Computed formation energy and volume per atom, crystals that contain phosphorus

Below are calculated values of formation energy and volume per atom for 10 crystals that contain phosphorus. All calculations used PET-OMat-S in UPET 0.3.1.

| crystal | structure | formation energy (eV/atom) | volume per atom (Å³) |
|---|---|---|---|
| AlGa5P6 | Pm | -0.4554 | 20.871 |
| Sn3P2N2 | P2_1/m | 0.2816 | 22.291 |
| MgP4 | P2_1/c | -0.3309 | 19.821 |
| Mg3Cd3P4 | P-42m | -0.1812 | 23.110 |
| AlGa2P3 | P-3m1 | -0.1137 | 16.932 |
| B4As2PN | P-42m | 0.0049 | 11.235 |
| Al4In2P5N | Cm | -0.4222 | 20.633 |
| Al2GaIn2P5 | R3m | -0.3989 | 23.000 |
| Al4Ga4As3P5 | Cm | -0.4723 | 21.865 |
| Ta4AsP3 | C2 | -0.8110 | 16.326 |

Sorting by volume per atom gives no clear ordering of the formation energy. The volume per atom is largest for Mg3Cd3P4, at 23.110 Å³, and smallest for B4As2PN, at 11.235 Å³.